### Crystals that contain selenium: computed elastic constant C13 and formation energy

Below you find the elastic constant C13 and formation energy for 15 crystals that contain selenium. The numbers are calculated values. We used PET-OMat-S in UPET.

\begin{tabular}{lrrr}
\hline
crystal & structure & C13 (GPa) & formation energy (eV/atom) \\
\hline
Ba2CuSe3 & P-6 & 8.69 & -1.074 \\
NaLi2HfCuSe4 & P-42m & 15.13 & -1.065 \\
Mg3ZnSe4 & R-3m & 33.22 & -1.016 \\
Mg2TeSe & P-6m2 & 28.18 & -0.990 \\
SrZnTeSe & R3m & 25.53 & -0.988 \\
Mg3Te2Se & P-3m1 & 29.16 & -0.931 \\
Li2VSe2 & P-4m2 & 19.61 & -0.837 \\
MgPb2Se2S & P3m1 & 36.92 & -0.764 \\
Zn3Cd2SeS4 & R3m & 37.65 & -0.697 \\
Pb3SeS2 & P-3m1 & 37.52 & -0.555 \\
CdPb2Te2Se & P-3m1 & 34.45 & -0.418 \\
Sn3TeSe2 & P-3m1 & 34.92 & -0.388 \\
TiWSe2 & P-3m1 & 122.64 & -0.278 \\
HgSnSe2 & R-3m & 39.70 & -0.251 \\
GeBi2Te2Se2 & R-3m & 39.39 & -0.048 \\
\hline
\end{tabular}

Compare the elastic constant C13 with the formation energy. On the whole, a higher elastic constant C13 comes with a higher formation energy. Compare Mg3ZnSe4 with Li2VSe2. The elastic constant C13 is 33.22 GPa for Mg3ZnSe4 and 19.61 GPa for Li2VSe2. By the tendency, you would expect the opposite of what we find: the formation energy of Mg3ZnSe4 is lower, -1.016 eV/atom against -0.837 eV/atom. TiWSe2 has the highest elastic constant C13 in the table, at 122.64 GPa. Ba2CuSe3 has the lowest elastic constant C13, at 8.69 GPa.